### Calculated density and volume per atom of crystals that contain aluminium

We consider here 9 crystals that contain aluminium, whose density and volume per atom were computed with GFN1-xTB in tblite and are listed in the table that follows. The mean atomic mass requires no calculation, being determined by the composition.

| crystal | structure | density (g/cm³) | mean atomic mass (u) | volume per atom (Å³) |
|---|---|---|---|---|
| AlIn5AsP5 | P3m1 | 4.46 | 69.2 | 25.77 |
| AlGa2As3 | Cc | 4.67 | 65.2 | 23.19 |
| AlGa2As3 | I-4m2 | 4.66 | 65.2 | 23.22 |
| Al3InAs3P | Pm | 4.15 | 56.4 | 22.58 |
| AlGaIn2P4 | Fmm2 | 3.92 | 56.3 | 23.82 |
| Al3InAs2P2 | Amm2 | 3.74 | 50.9 | 22.62 |
| AlInP2 | Ima2 | 3.56 | 50.9 | 23.77 |
| Al2In2P3N | Pmm2 | 3.84 | 48.8 | 21.13 |
| AlB3N4 | P-43m | 3.31 | 14.4 | 7.24 |

A higher density tends to accompany a higher mean atomic mass in this table. Compare AlGa2As3 (Cc) with AlIn5AsP5. With 4.67 g/cm³ against 4.46 g/cm³, AlGa2As3 (Cc) has a higher density, yet its mean atomic mass of 65.2 u is lower than the 69.2 u of AlIn5AsP5.

Why should AlIn5AsP5 be less dense than AlGa2As3 (Cc) when its atoms are heavier? The answer is the volume per atom, 25.77 Å³ for AlIn5AsP5 as against 23.19 Å³, which more than offsets the greater mass. A mean density of 4.34 g/cm³ is found for the 5 crystals that contain arsenic, and one of 3.66 g/cm³ for the remaining crystals.